Overview of band gaps in crystals of space group P3m1 that contain nitrogen

We ran HSE06 calculations in PySCF 2.15.1 for 13 crystals of space group P3m1 that contain nitrogen, and the table shows the resulting band gaps. We started from structures that had been relaxed with PBE. The mean atomic mass column needs no calculation of its own, since the formula fixes it.

| crystal | band gap (eV) | mean atomic mass (u) |
|---|---|---|
| GaInN2 | 1.09 | 53 |
| ZnSiN2 | 1.89 | 30 |
| InAlN2 | 1.92 | 42 |
| GaIn2N3 | 0.66 | 57 |
| GaAlN2 | 3.91 | 31 |
| In2PN | 0.00 | 69 |
| ZnSnN2 | 0.00 | 53 |
| ScGaN2 | 3.11 | 36 |
| B2PN | 1.32 | 17 |
| ScAl2BN4 | 3.49 | 21 |
| Al2GaInN4 | 2.11 | 37 |
| Al2InN3 | 2.21 | 35 |
| ScAlN2 | 4.39 | 25 |

There is a general trend in the table for the band gap to be smaller where the mean atomic mass is higher. One exception is ScGaN2. Its mean atomic mass is higher than that of B2PN (36 u against 17 u), yet its band gap is larger (3.11 eV against 1.32 eV). Averaged over the 3 crystals that contain scandium, the band gap is 3.66 eV. For the remaining crystals it is 1.51 eV.